For 8 crystals of three elements, the table gives the longitudinal speed of sound and minimum direct gap that VASP yields at the PBEsol+U level.

```
crystal	longitudinal speed of sound (km/s)	minimum direct gap (eV)
TiSiO4 (I-4m2)	9.383	2.949
HfPbO3 (cubic perovskite)	5.418	2.381
ScNiP (half-Heusler)	6.900	1.265
FePI (Pmn2_1)	5.321	0.989
FeAsI (Pmn2_1)	4.777	0.896
Zn2TeSe (P3m1)	3.970	0.799
FeSbI (Pmn2_1)	4.327	0.501
HgZnTe2 (P-4m2)	3.170	0.177
```

The longitudinal speed of sound ranges from 3.170 km/s for HgZnTe2 to 9.383 km/s for TiSiO4. A larger minimum direct gap tends to go with a higher longitudinal speed of sound in this set. HfPbO3 and ScNiP run against this tendency: HfPbO3 has the larger minimum direct gap of the two (2.381 eV against 1.265 eV), yet its longitudinal speed of sound, 5.418 km/s, is lower than that of ScNiP, 6.900 km/s. Along the series FePI 5.321 km/s, FeAsI 4.777 km/s, FeSbI 4.327 km/s, the longitudinal speed of sound falls at each step down the group.